Each row is one of 8 films that contain niobium, and the columns give its density of states near the Fermi level and work function as calculated with r2SCAN using VASP 6.6.1. The structures used here come from an earlier relaxation with LDA, a different method.

\begin{tabular}{lrrrr}
\hline
crystal & crystal structure & film & DOS within 0.2 eV of the Fermi level (states/eV per atom) & work function (eV) \\
\hline
NbW(010) & Cmmm & 6.7 Å & 0.9 & 4.78 \\
NbMoAs2(100) & Imm2 & 6.7 Å & 0.8 & 4.31 \\
TaNbN2(11-20) & P-6m2 & 4.4 Å & 0.8 & 4.08 \\
Nb2W3Mo2(100) & C2/m & 14.8 Å & 0.6 & 3.84 \\
HfNbN2(11-20) & P-3m1 & 7.5 Å & 0.6 & 4.12 \\
NbAlRu2(110) & Heusler & 8.6 Å & 0.5 & 4.47 \\
TaNb2CN2(001) & Immm & 14.0 Å & 0.4 & 3.25 \\
NbAlN2(11-20) & P-3m1 & 4.3 Å & 0.4 & 3.64 \\
\hline
\end{tabular}

In most cases a crystal with a higher density of states near the Fermi level than another also has a larger work function. One pair that goes against it is TaNbN2(11-20) (density of states near the Fermi level 0.8 states/eV per atom, work function 4.08 eV) and NbAlRu2(110) (density of states near the Fermi level 0.5 states/eV per atom, work function 4.47 eV). TaNbN2(11-20) has the higher density of states near the Fermi level, yet its work function is smaller.